## Calculated mean nearest-neighbour distance and minimum direct gap for crystals of space group Cm

The values in the following table are mean nearest-neighbour distance and minimum direct gap for 13 crystals of space group Cm, all computed with r2SCAN in VASP 6.6.1.

| crystal | mean nearest-neighbour distance (Å) | minimum direct gap (eV) |
|---|---|---|
| GePbSb2TeSe4 | 2.668 | 0.4 |
| Hf2Sn2TeS7 | 2.562 | 0.2 |
| Mg4TeSe2S | 2.541 | 2.7 |
| Ga6SbAs3P2 | 2.419 | 0.6 |
| Zn4Hg4Se3S5 | 2.414 | 0.7 |
| Si7Sn | 2.381 | 0.6 |
| Y2AlIn3N6 | 2.182 | 1.0 |
| BaSrHfTiO6 | 2.155 | 2.9 |
| MgZrO3 | 2.018 | 3.6 |
| Mg2CdGe3O6 | 1.941 | 1.7 |
| CdSiO3 | 1.798 | 0.3 |
| CaVAsO6 | 1.765 | 2.6 |
| B4AsN3 | 1.636 | 0.4 |

GePbSb2TeSe4 has the largest mean nearest-neighbour distance here, at 2.668 Å, and B4AsN3 the smallest, at 1.636 Å. Sorting by mean nearest-neighbour distance does not bring the minimum direct gaps into any recognisable order.